For 7 crystals of space group I-4 that contain oxygen, the elastic constant C12, isotopically pure lattice thermal conductivity at 300 K and static permittivity were calculated with PBEsol using VASP 6.6.1. The results are collected in the following table.

| crystal | C12 (GPa) | lattice thermal conductivity at 300 K, single isotopes (W/(m K)) | static relative permittivity |
|---|---|---|---|
| SiGeO4 | −18 | 12.50 | 4.54 |
| BAsO4 | −12 | 35.48 | 5.75 |
| AlAsO4 | −11 | 6.90 | 4.28 |
| BNO4 | −8 | 71.61 | 6.35 |
| AlNO4 | 11 | 7.60 | 5.19 |
| LiAlGeO4 | 34 | 11.08 | 5.93 |
| LiSnBO4 | 48 | 8.57 | 7.64 |

Ordering the crystals by static permittivity shows that the elastic constant C12 mostly follows. Those with a higher static permittivity usually have a higher elastic constant C12. The trend does not hold for all pairs. The static permittivity of SiGeO4 is higher than that of AlAsO4 (4.54 against 4.28), but its elastic constant C12 is lower (−18 GPa against −11 GPa).